The following table reports calculated values of the volume per atom and density for 14 crystals that contain cobalt, obtained at the HISS level in the unnamed code. The column of mean atomic masses derives from the formulas and not from the calculations.

| crystal | volume per atom (Å³) | density (g/cm³) | mean atomic mass (u) |
|---|---|---|---|
| BaSrCo4O6 (C2/m) | 13.9 | 5.6 | 46.39 |
| CoSi (Pnma) | 10.9 | 6.6 | 43.51 |
| CoNiO2 (R-3m) | 9.4 | 6.6 | 37.41 |
| CoN (zinc blende) | 9.1 | 6.6 | 36.47 |
| Nb2CoSi2 (Immm) | 13.7 | 7.3 | 60.18 |
| V3Co (Pm-3n) | 11.9 | 7.4 | 52.94 |
| LiCo2Ge (Heusler) | 10.3 | 8.0 | 49.36 |
| Co4BC (Fdd2) | 8.7 | 8.2 | 43.09 |
| Co2SiGe (P2_1) | 10.8 | 8.4 | 54.65 |
| Nb3V3CoRh (R3) | 14.6 | 8.5 | 74.17 |
| Co2NiCuSn4 (C2/m) | 16.8 | 8.8 | 89.37 |
| CoSn2 (I4/mcm) | 17.3 | 9.5 | 98.78 |
| CoNiPd4Sn2 (Pmmm) | 15.1 | 10.7 | 97.59 |
| CoPtO2 (R-3m) | 10.1 | 11.8 | 71.50 |

The highest density in the set belongs to CoPtO2 (11.8 g/cm³), and the lowest to BaSrCo4O6 (5.6 g/cm³). The data suggest that the mean atomic mass is generally higher in crystals whose density is higher. One departure from the trend concerns Co4BC and Nb2CoSi2. Although the density of Co4BC is higher, at 8.2 g/cm³ compared with 7.3 g/cm³, its mean atomic mass is lower, 43.09 u against 60.18 u. Since density is the mean atomic mass divided by the volume per atom, the lower density of Nb2CoSi2 relative to Co4BC despite its heavier atoms is accounted for by their larger volume per atom, 13.7 Å³ against 8.7 Å³. The comparison of CoNiO2 with BaSrCo4O6 also breaks the pattern: with 6.6 g/cm³ against 5.6 g/cm³, CoNiO2 has the higher density of the two, while its mean atomic mass (37.41 u) is lower than that of BaSrCo4O6 (46.39 u). The heavier atoms of BaSrCo4O6 are more than offset by the larger space each occupies, 13.9 Å³ compared with 9.4 Å³ for CoNiO2, and this is why BaSrCo4O6 is the less dense of the two. The 3 crystals that contain tin have a mean density of 9.7 g/cm³, compared with 7.7 g/cm³ for the remainder.